Calculations with LDA, carried out in VASP, provided the surface energy, density of states near the Fermi level and mean nearest-neighbour distance of the 8 films with (010) faces given in the table.

```
crystal       crystal structure    film  surface energy (J/m²)  DOS within 0.2 eV of the Fermi level (states/eV per atom)  mean nearest-neighbour distance (Å)
IrWO4(010)                 Cmmm   9.9 Å                  1.330                                                      0.430                                1.948
InSb(010)                  Pmmn  17.5 Å                  0.475                                                      0.471                                2.962
TiGe2(010)                 Fddd  10.7 Å                  1.648                                                      0.526                                2.578
TiTaAl4(010)               Amm2   5.8 Å                  2.040                                                      0.616                                2.715
CdNiPt2(010)               C2/m   8.3 Å                  2.116                                                      1.432                                2.562
TaV2W3(010)                Cmmm   8.9 Å                  3.130                                                      0.829                                2.617
HfTiSi2(010)             P2_1/m   7.3 Å                  2.235                                                      0.581                                2.468
TiTaW2(010)                Cmm2   9.0 Å                  2.930                                                      1.201                                2.680
```

In general, a higher surface energy is accompanied by a higher density of states near the Fermi level. This trend is not followed by TaV2W3(010) and CdNiPt2(010). For TaV2W3(010), the surface energy is 3.130 J/m² and the density of states near the Fermi level is 0.829 states/eV per atom, while for CdNiPt2(010) they are 2.116 J/m² and 1.432 states/eV per atom. Thus the surface energy of TaV2W3(010) is higher, but its density of states near the Fermi level is lower. Of the crystals listed, CdNiPt2(010) has the highest density of states near the Fermi level (1.432 states/eV per atom) and IrWO4(010) the lowest density of states near the Fermi level (0.430 states/eV per atom).